# Results on electron affinity and band gap for films that contain antimony

So far, 14 films that contain antimony have been calculated with r2SCAN in VASP, and their electron affinity and band gap are listed in the table. Before these calculations, all structures were relaxed with PBE.

| crystal | crystal structure | film | electron affinity (eV) | band gap (eV) |
|---|---|---|---|---|
| Al2InSb2As(11-20) | P3m1 | 6.6 Å | 4.721 | 0.44 |
| CoSbS(100) | Pmn2_1 | 3.6 Å | 4.635 | 0.33 |
| Al3Sb2P(100) | I-4m2 | 10.6 Å | 4.407 | 0.65 |
| BiSbSe3(100) | Pnma | 11.6 Å | 4.333 | 1.20 |
| Al10Ga5Sb6As9(100) | – | 10 Å, Sb at the surface | 4.277 | 0.61 |
| TlSbTe2(11-20) | R-3m | 11.2 Å | 4.268 | 0.18 |
| GaSb(110) | zinc blende | 17.6 Å | 4.071 | 0.60 |
| Al2Ga2InSb5(11-20) | R3m | 8.9 Å | 3.922 | 0.98 |
| GaAlSb2(11-20) | P3m1 | 11.0 Å | 3.904 | 1.16 |
| GaInSbP(11-20) | P3m1 | 8.5 Å | 3.886 | 1.16 |
| InSb(110) | zinc blende | 4.7 Å | 3.756 | 1.27 |
| Al4InSb5(11-20) | R3m | 4.5 Å | 3.669 | 1.63 |
| NaSbSeS(11-20) | R3m | 10.2 Å | 3.588 | 1.26 |
| CdSb(001) | Pbca | 4.4 Å | 3.428 | 1.23 |

Where the electron affinity is larger, the band gap is usually smaller. The trend does not hold for Al3Sb2P(100) and TlSbTe2(11-20). Although Al3Sb2P(100) has the larger electron affinity (4.407 eV against 4.268 eV), its band gap is larger: 0.65 eV against 0.18 eV. For electron affinity, the range runs from 3.428 eV for CdSb(001) up to 4.721 eV for Al2InSb2As(11-20).